**A table of distance to the site's neighbours and change in volume per atom for point defects in crystals that contain arsenic**

This table gives calculated distance to the site's neighbours and change in volume per atom for 7 point defects in crystals that contain arsenic. The calculations used MACE-MPA-0 and were run in MACE.

```json
[
  {"crystal": "Al5InAs6", "crystal structure": "P-3m1", "defect": "5% Pb", "mean distance to neighbours (Å)": 2.96, "change in volume (%)": 2.12},
  {"crystal": "Al2AsP", "crystal structure": "P-4m2", "defect": "Te-doped, cell of 32 atoms", "mean distance to neighbours (Å)": 2.69, "change in volume (%)": 1.03},
  {"crystal": "K4ZnAs2", "crystal structure": "R-3m", "defect": "Cd-doped, cell of 28 atoms", "mean distance to neighbours (Å)": 2.50, "change in volume (%)": 1.26},
  {"crystal": "GaInAs2", "crystal structure": "R3m", "defect": "Si-doped, cell of 28 atoms", "mean distance to neighbours (Å)": 2.48, "change in volume (%)": -0.60},
  {"crystal": "Al3Ga2As3P2", "crystal structure": "Cm", "defect": "11.1% Si", "mean distance to neighbours (Å)": 2.37, "change in volume (%)": -1.09},
  {"crystal": "Al3B2AsP4", "crystal structure": "R3m", "defect": "Si-doped, cell of 40 atoms", "mean distance to neighbours (Å)": 2.26, "change in volume (%)": 0.25},
  {"crystal": "Cu2AuAsS4", "crystal structure": "P-42m", "defect": "Si-doped, cell of 32 atoms", "mean distance to neighbours (Å)": 2.18, "change in volume (%)": -1.33}
]
```

The range of distance to the site's neighbours runs from 2.18 Å for Si-doped Cu2AuAsS4 up to 2.96 Å for Al5InAs6 with 5% Pb. There is a clear tendency here. Where the distance to the site's neighbours is larger, the change in volume per atom is usually larger too. Te-doped Al2AsP and Cd-doped K4ZnAs2 are an exception. Te-doped Al2AsP has a larger distance to the site's neighbours than Cd-doped K4ZnAs2 (2.69 Å and 2.50 Å), but a smaller change in volume per atom (1.03 % and 1.26 %). Cd-doped K4ZnAs2 and Si-doped GaInAs2 are almost level in distance to the site's neighbours, at 2.50 Å and 2.48 Å. In change in volume per atom they are well apart, at 1.26 % and -0.60 %.